**Calculated Fermi velocity and density of states near the Fermi level of crystals of two elements**

For 12 crystals of two elements, Fermi velocity and density of states near the Fermi level were calculated with rSCAN using Quantum ESPRESSO 7.5. The results are given below. The geometries were taken from a previous relaxation with r2SCAN. The mean atomic mass is not a calculated result. It follows from the chemical formula.

| crystal | structure | mean Fermi velocity (×10⁵ m/s) | DOS within 0.2 eV of the Fermi level (states/eV per atom) | mean atomic mass (u) |
|---|---|---|---|---|
| KS | P6_3/mmc | 0.7 | 3.3 | 36 |
| PtS | zinc blende | 6.2 | 0.9 | 114 |
| RuMo | WC type | 5.3 | 0.8 | 99 |
| HfAl | P4/mmm | 5.4 | 0.7 | 103 |
| AlMo | Cmmm | 6.5 | 0.5 | 61 |
| TaAl | P4/mmm | 5.9 | 0.4 | 104 |
| MgAl | P4/mmm | 12.1 | 0.4 | 26 |
| Zn3Pt | P-6m2 | 8.0 | 0.3 | 98 |
| CoSi2 | fluorite | 8.0 | 0.3 | 38 |
| Al2Cu | Immm | 11.4 | 0.3 | 39 |
| HgPd | P4/mmm | 10.2 | 0.3 | 154 |
| BP | NiAs type | 11.4 | 0.3 | 21 |

The Fermi velocity ranges from 0.7 ×10⁵ m/s for KS to 12.1 ×10⁵ m/s for MgAl. Crystals with a higher Fermi velocity tend to have a lower density of states near the Fermi level. Compared with Zn3Pt, MgAl has a higher Fermi velocity (12.1 ×10⁵ m/s against 8.0 ×10⁵ m/s) but a higher density of states near the Fermi level (0.4 states/eV per atom against 0.3 states/eV per atom), contrary to the tendency. Likewise, PtS has a higher Fermi velocity than HfAl (6.2 ×10⁵ m/s against 5.4 ×10⁵ m/s) and yet a density of states near the Fermi level that is higher (0.9 states/eV per atom against 0.7 states/eV per atom).